We calculate the elastic constant C44, Debye temperature, longitudinal speed of sound and shear modulus of 15 crystals that contain aluminium with MACE-MPA-0+D3(BJ), using MACE 0.3.16, and collect the values in the table below.

| crystal | structure | C44 (GPa) | elastic Debye temperature (K) | longitudinal speed of sound (km/s) | shear modulus (GPa) |
|---|---|---|---|---|---|
| Sc3AlGaN5 | I4mm | 144.8 | 807.2 | 9.1 | 137.1 |
| LuYAl2O6 | P-3m1 | 142.9 | 558.5 | 7.0 | 86.0 |
| YSc2Al2N5 | R3m | 135.8 | 798.5 | 9.1 | 133.8 |
| HfAl2SnO6 | P4/mmm | 133.0 | 619.0 | 7.0 | 120.3 |
| Lu2AlGaO6 | P-6m2 | 129.6 | 473.7 | 6.0 | 81.0 |
| Al2GaInN4 | P-4m2 | 129.1 | 610.5 | 7.6 | 91.0 |
| AlBN2 | P3m1 | 101.7 | 1034.5 | 11.0 | 132.9 |
| Al5GaN6 | P3m1 | 99.1 | 807.6 | 9.3 | 108.5 |
| GdAl2GaO6 | R3 | 76.5 | 567.8 | 6.9 | 84.2 |
| AlGaBi2O6 | R-3 | 61.0 | 419.4 | 5.1 | 72.0 |
| AlGa4As5 | I-4m2 | 49.0 | 317.8 | 5.0 | 36.4 |
| Al2CS | P3m1 | 32.2 | 605.8 | 8.3 | 54.7 |
| Al2GaInSb4 | P-4m2 | 31.8 | 230.4 | 4.1 | 23.1 |
| AlInCdO4 | R3m | 24.2 | 367.6 | 5.8 | 39.0 |
| AlInBi2 | F-43m | 13.5 | 120.7 | 2.8 | 9.1 |

In general, the Debye temperature rises with the longitudinal speed of sound, although not in every case. Al2CS departs from this tendency: its longitudinal speed of sound is higher than that of HfAl2SnO6 (8.3 km/s against 7.0 km/s), yet its Debye temperature is lower (605.8 K against 619.0 K). The highest Debye temperature belongs to AlBN2 (1034.5 K), the lowest to AlInBi2 (120.7 K).